The following table holds calculated values of the density and volume per atom for 15 crystals of space group I4/mmm. The calculations were done with WC in SIESTA 5.4.2. The column with the mean atomic mass is given by the formula alone and is not a calculated result.

```
crystal     density (g/cm³)  volume per atom (Å³)  mean atomic mass (u)
Ti2N2O                 3.30                14.063                    28
VAl3                   3.77                14.522                    33
TiSi2                  4.09                14.085                    35
Co3Ni2Si10             4.98                12.778                    38
Nb2S5                  2.41                34.045                    49
MgCu2                  6.12                13.692                    50
SrS2                   3.32                25.288                    51
ZnGe4S5                4.52                18.965                    52
HfAl3                  6.40                16.818                    65
RbAgO                  4.84                23.924                    70
Ba2ZrS4                4.30                27.228                    71
YRu2P2                 7.59                15.448                    71
InCd2SbO2              7.40                18.452                    82
Bi2SeO2                9.35                18.788                   106
Pd2Pt                 15.33                14.731                   136
```

The density ranges from 2.41 g/cm³ for Nb2S5 to 15.33 g/cm³ for Pd2Pt. The mean atomic mass and the density broadly rise together: the crystals with a higher mean atomic mass mostly have a higher density. An exception is seen with Ba2ZrS4 and MgCu2: Ba2ZrS4 has the higher mean atomic mass (71 u against 50 u), yet its density (4.30 g/cm³) is lower than that of MgCu2 (6.12 g/cm³). Although the atoms of Ba2ZrS4 are heavier, it is the less dense of the two because they take up more room, with a volume per atom of 27.228 Å³ against 13.692 Å³ for MgCu2. Density is the mean atomic mass divided by the volume per atom, so the larger volume outweighs the extra mass. A further exception is found for Nb2S5 and VAl3: Nb2S5 has the higher mean atomic mass (49 u against 33 u), yet its density is lower than that of VAl3 (2.41 g/cm³ against 3.77 g/cm³). That Nb2S5 is less dense than VAl3, despite its heavier atoms, follows from the room they take up: 34.045 Å³ per atom, compared with 14.522 Å³. Density equals mean atomic mass divided by volume per atom, and the difference in volume is the larger effect here. Averaged over the 4 crystals that contain sulfur, the density comes to 3.64 g/cm³. The other crystals give a mean of 6.65 g/cm³.